**Films that contain yttrium: net spin moment per atom and work function**

The table gives net spin moment per atom and work function for 6 films that contain yttrium, calculated with PBEsol in GPAW 26.7.0.

```
crystal,crystal structure,film,net moment per atom (μB),work function (eV)
CeYAg2Se4(100),C2/m,12.3 Å,0.1,3.8
YMn2GeC(100),Cmcm,5.6 Å,0.7,4.0
Y5Mn5Al3Pb2(100),–,"10 Å, Pb at the surface",0.8,3.7
Y5Mn5Al3Ga2(100),–,"10 Å, Ga at the surface",0.8,3.7
YMnAl(100),–,"10 Å, Al at the surface",0.8,3.7
Y2Mn2AlSb(010),Amm2,5.9 Å,1.0,3.5
```

Y2Mn2AlSb(010) has the largest net spin moment per atom in the table, 1.0 μB. The smallest belongs to CeYAg2Se4(100), with 0.1 μB. As a rule, though not in every case, the crystals with a larger work function have a smaller net spin moment per atom. An exception is YMn2GeC(100). Its work function, 4.0 eV, is larger than that of CeYAg2Se4(100), 3.8 eV, but its net spin moment per atom, 0.7 μB, is larger than the 0.1 μB of CeYAg2Se4(100).